Density and volume per atom calculated for crystals that contain oxygen

For 10 crystals that contain oxygen, the density and volume per atom were obtained from PBE calculations in VASP and are collected in the following table. Unlike the other columns, the mean atomic mass is determined by the composition alone and was not calculated.

| crystal | structure | density (g/cm³) | mean atomic mass (u) | volume per atom (Å³) |
|---|---|---|---|---|
| In6O | Cm | 6.739 | 100.70 | 24.8 |
| Sn2PbO2 | P4/mmm | 7.066 | 95.32 | 22.4 |
| Nb2O | Pn-3m | 6.904 | 67.27 | 16.2 |
| HfO3 | P4/mmm | 8.754 | 56.62 | 10.7 |
| SnO2 | P4_2/mnm | 6.615 | 50.24 | 12.6 |
| MgCd2O3 | Cmc2_1 | 5.424 | 49.52 | 15.2 |
| PdGe3O4 | Im-3m | 6.767 | 48.54 | 11.9 |
| SnO3 | R-3m | 6.154 | 41.68 | 11.2 |
| MgZn2O3 | P3m1 | 4.569 | 33.84 | 12.3 |
| GaO5 | P-3m1 | 4.074 | 24.95 | 10.2 |

On the whole, crystals with a higher density are found to have a higher mean atomic mass. An exception is found for HfO3 and In6O. The density of HfO3 is higher (8.754 g/cm³ against 6.739 g/cm³), yet its mean atomic mass is lower (56.62 u against 100.70 u). For In6O, a higher mean atomic mass is found than for HfO3, yet its density is lower. The reason is the volume per atom, which amounts to 24.8 Å³ for In6O and 10.7 Å³ for HfO3. Because the density is the ratio of mean atomic mass to volume per atom, the larger volume of In6O accounts for the difference. The highest density in the table is found for HfO3 (8.754 g/cm³), and the lowest for GaO5 (4.074 g/cm³). Although In6O and SnO2 have nearly equal values of the density, 6.739 g/cm³ and 6.615 g/cm³, the mean atomic mass is 100.70 u for In6O and 50.24 u for SnO2.